### Table of minimum direct gaps for crystals that contain selenium

Here are the minimum direct gaps of 7 crystals that contain selenium, as obtained from mBEEF calculations with VASP 6.6.1. These runs start from structures that had already been relaxed with r2SCAN+D3(BJ). The mean atomic mass follows from the formula alone and was not computed.

| crystal | structure | minimum direct gap (eV) | mean atomic mass (u) |
|---|---|---|---|
| In2TeSe | R3m | 0.59 | 109 |
| Ga2TeSe | R3m | 0.96 | 87 |
| WMoSe2S2 | P3m1 | 1.39 | 84 |
| ZrTiSe4 | P2/m | 0.34 | 76 |
| Al2TeSe | R3m | 2.03 | 65 |
| SiSe2 | CdI2 type | 1.66 | 62 |
| AlSe | R3m | 2.94 | 53 |

The extremes of the minimum direct gap are AlSe at 2.94 eV and ZrTiSe4 at 0.34 eV. The minimum direct gap and the mean atomic mass tend to move in opposite directions in this table. Compare Ga2TeSe with ZrTiSe4: at 0.96 eV against 0.34 eV, the minimum direct gap of Ga2TeSe is larger, while its mean atomic mass of 87 u is higher than the 76 u of ZrTiSe4. The series Al2TeSe 2.03 eV, Ga2TeSe 0.96 eV, In2TeSe 0.59 eV changes one element down a group, and the minimum direct gap decreases at every step.